Calculated density and volume per atom of crystals that contain oxygen

For 10 crystals that contain oxygen, the density and volume per atom below were calculated with PBE in VASP 6.6.1. The mean atomic mass follows directly from the formula and is not a calculated value. Densities from PBE are usually slightly too low, since its volumes are usually slightly larger than measured.

```
crystal    structure  density (g/cm³)  volume per atom (Å³)  mean atomic mass (u)
Hg2O            Pnnm            11.87                  19.5                139.06
IrO           P4/mmm            13.85                  12.5                104.11
OsO      zinc blende            13.70                  12.5                103.11
TaW3O4         Im-3m            14.60                  11.3                 99.56
Ta2NbO2        P-6m2             8.51                  19.0                 97.36
GaO        CsCl type             6.25                  11.4                 42.86
RbVO2         P4/mmm             5.22                  13.4                 42.10
Na3LaO3        Pm-3m             3.21                  18.9                 36.55
Ca5O          P6/mmm             1.44                  41.6                 36.06
Ca5O          I4/mmm             1.52                  39.5                 36.06
```

Of these, Ca5O (P6/mmm) has the largest volume per atom (41.6 Å³) and TaW3O4 the smallest volume per atom (11.3 Å³). Crystals with a larger volume per atom mostly have a lower density. The tendency does not hold for Hg2O against RbVO2. With a volume per atom of 19.5 Å³ against 13.4 Å³, Hg2O still has a density of 11.87 g/cm³, which is higher than the 5.22 g/cm³ of RbVO2. Hg2O has the larger volume per atom yet is the denser of the two. The reason is its heavier atoms: the mean atomic mass is 139.06 u for Hg2O against 42.10 u for RbVO2, and density is mean atomic mass over volume per atom. With almost equal volume per atom, 19.0 Å³ for Ta2NbO2 and 18.9 Å³ for Na3LaO3, the two still differ clearly in density, 8.51 g/cm³ against 3.21 g/cm³.